Calculations with PBE+D3(BJ) in VASP supplied the formation energy and minimum direct gap shown here for 8 crystals that contain chlorine. The mean atomic mass needs no calculation beyond the formula itself.

| crystal | formation energy (eV/atom) | minimum direct gap (eV) | mean atomic mass (u) |
|---|---|---|---|
| ZrHfN2Cl2 (R3m) | -1.970 | 2.3 | 61.4 |
| ZrCl4 (P2/c) | -1.918 | 3.6 | 46.6 |
| MgZnCl4 (C2/m) | -1.587 | 4.5 | 38.6 |
| LiInCl4 (R-3m) | -1.251 | 2.4 | 43.9 |
| SiPbCl6 (C2) | -1.157 | 3.6 | 56.0 |
| NaSbI2Cl2 (P3m1) | -0.893 | 1.6 | 78.2 |
| Sb2AsI2Cl (Pmc2_1) | -0.410 | 0.6 | 101.3 |
| Ag4I2BrCl (I4mm) | -0.392 | 1.0 | 100.1 |

Values of minimum direct gap range from 0.6 eV for Sb2AsI2Cl up to 4.5 eV for MgZnCl4. Crystals with a larger minimum direct gap mostly have a lower mean atomic mass, though there are exceptions. Consider SiPbCl6 and LiInCl4. Although the minimum direct gap of SiPbCl6 is larger (3.6 eV against 2.4 eV), its mean atomic mass is higher: 56.0 u against 43.9 u. Averaged over the 3 crystals that contain iodine, the minimum direct gap is 1.1 eV. For the rest, it is 3.3 eV.